The band gap and net spin moment per atom shown here for 15 crystals that contain vanadium come from r2SCAN+rVV10 calculations run in VASP. All calculations start from structures relaxed with r2SCAN. No calculation is involved in the mean atomic mass, which is taken from the formula.

| crystal | mean atomic mass (u) | band gap (eV) | net moment per atom (μB) |
|---|---|---|---|
| Cs2V2I3Br3 (P-6m2) | 98.8 | 1.636 | 0.60 |
| VPbO3 (P4mm) | 61.2 | 0.357 | 0.20 |
| Ta2VMoO6 (R3) | 60.5 | 0.000 | 0.30 |
| Hf2VWO8 (Cmmm) | 60.0 | 0.000 | 0.25 |
| Cs2NaVCl6 (Fm-3m) | 55.2 | 0.000 | 0.20 |
| TaVO4 (Cmmm) | 49.3 | 0.000 | 0.33 |
| Zr2HfVO8 (Amm2) | 45.0 | 0.274 | 0.08 |
| VCdO3 (Cmcm) | 42.3 | 0.983 | 0.20 |
| VSnO4 (Cmmm) | 38.9 | 0.551 | 0.17 |
| Ti2VWO8 (Cmm2) | 38.2 | 0.000 | 0.25 |
| HfTi2VO8 (Imm2) | 37.8 | 0.475 | 0.08 |
| RbV2O5 (Pmmn) | 33.4 | 0.536 | 0.12 |
| TiVO3 (R3c) | 29.4 | 0.475 | 0.00 |
| NaV2O5 (Cmcm) | 25.6 | 0.439 | 0.12 |
| NaV2O5 (Pmmn) | 25.6 | 0.527 | 0.12 |

Net spin moment per atom ranges from 0.00 μB for TiVO3 to 0.60 μB for Cs2V2I3Br3. In most cases, the crystals whose net spin moment per atom is larger also have a higher mean atomic mass. Compared with VPbO3, TaVO4 has the larger net spin moment per atom (0.33 μB against 0.20 μB), yet its mean atomic mass, at 49.3 u against 61.2 u, is lower.